We look at the surface energy and mean nearest-neighbour distance of 9 films that contain boron. The numbers are calculated, not measured. The method is MACE-MPA-0, and the program is MACE.

| crystal | crystal structure | film | surface energy (J/m²) | mean nearest-neighbour distance (Å) |
|---|---|---|---|---|
| ScBN2(001) | C2/m | 9.9 Å | 0.6 | 1.63 |
| B3AsN2(100) | Imm2 | 8.6 Å | 0.0 | 1.64 |
| MnCoB4(110) | Pmm2 | 9.4 Å | 1.7 | 1.81 |
| LaNiBN(100) | P4/nmm | 7.5 Å | 1.4 | 1.86 |
| FeNiB2(010) | Amm2 | 7.3 Å | 2.7 | 1.93 |
| VB(001) | Cmcm | 4.5 Å | 3.8 | 1.95 |
| Co2B(101) | I4/mcm | 8.1 Å | 2.7 | 2.07 |
| Fe2B(101) | I4/mcm | 4.8 Å | 2.7 | 2.07 |
| Co2W2BAs(100) | Pmn2_1 | 5.1 Å | 2.5 | 2.18 |

Of all crystals in the table, Co2W2BAs(100) has the largest mean nearest-neighbour distance, at 2.18 Å. The smallest mean nearest-neighbour distance belongs to ScBN2(001), at 1.63 Å. The mean nearest-neighbour distance and the surface energy tend to go together. A larger mean nearest-neighbour distance mostly comes with a higher surface energy. An exception appears with Co2W2BAs(100) and VB(001). Of the two, Co2W2BAs(100) has the larger mean nearest-neighbour distance: 2.18 Å versus 1.95 Å. Its surface energy, however, is lower: 2.5 J/m² versus 3.8 J/m².